### Calculated values of maximum zone-centre phonon frequency without LO shift, Young's modulus, volume per atom and transverse speed of sound for crystals that contain aluminium

Calculations with PET-OMat-S, carried out in UPET, gave the maximum zone-centre phonon frequency without LO shift, Young's modulus, volume per atom and transverse speed of sound of 14 crystals that contain aluminium shown in the table.

| crystal | structure | max. phonon at Γ, no LO shift (cm⁻¹) | Young's modulus (GPa) | volume per atom (Å³) | transverse speed of sound (km/s) |
|---|---|---|---|---|---|
| AlRe2B2 | Cmmm | 739.05 | 324 | 10.762 | 3.09 |
| YSc4Al2N7 | Cm | 759.99 | 278 | 11.393 | 5.16 |
| Al3Co3CuPt | P4mm | 382.11 | 205 | 12.199 | 2.99 |
| Sc2AlBiO6 | R3 | 632.70 | 174 | 12.221 | 3.39 |
| Al3Cu2Ru | P4/mmm | 386.78 | 185 | 13.412 | 3.37 |
| AlFePtRh | Pmmm | 275.83 | 190 | 14.005 | 2.52 |
| TiAl2Pt | Heusler | 317.42 | 111 | 15.192 | 2.24 |
| Al6Ni2Ru | P-3m1 | 306.78 | 97 | 15.774 | 2.84 |
| Al2B2AsP3 | Amm2 | 651.47 | 169 | 16.644 | 4.75 |
| Sc3AlCu2 | P4/mmm | 277.21 | 104 | 17.962 | 3.00 |
| Al3Sn | Cmmm | 241.21 | 61 | 19.823 | 2.34 |
| LiAlS2 | R3m | 556.76 | 50 | 20.117 | 3.10 |
| AlTlAsP | Cc | 416.99 | 78 | 25.642 | 2.38 |
| Al2Ga3Sb3P2 | Cm | 390.11 | 85 | 25.992 | 2.78 |

With 25.992 Å³, Al2Ga3Sb3P2 showed the largest volume per atom of all entries. At the other end, the volume per atom of AlRe2B2 was 10.762 Å³. The Young's modulus tended to be lower where the volume per atom was larger, with some exceptions. The trend was broken by AlFePtRh and Sc2AlBiO6: although the volume per atom was larger for AlFePtRh (14.005 Å³) than for Sc2AlBiO6 (12.221 Å³), the Young's modulus of AlFePtRh was higher, at 190 GPa against 174 GPa.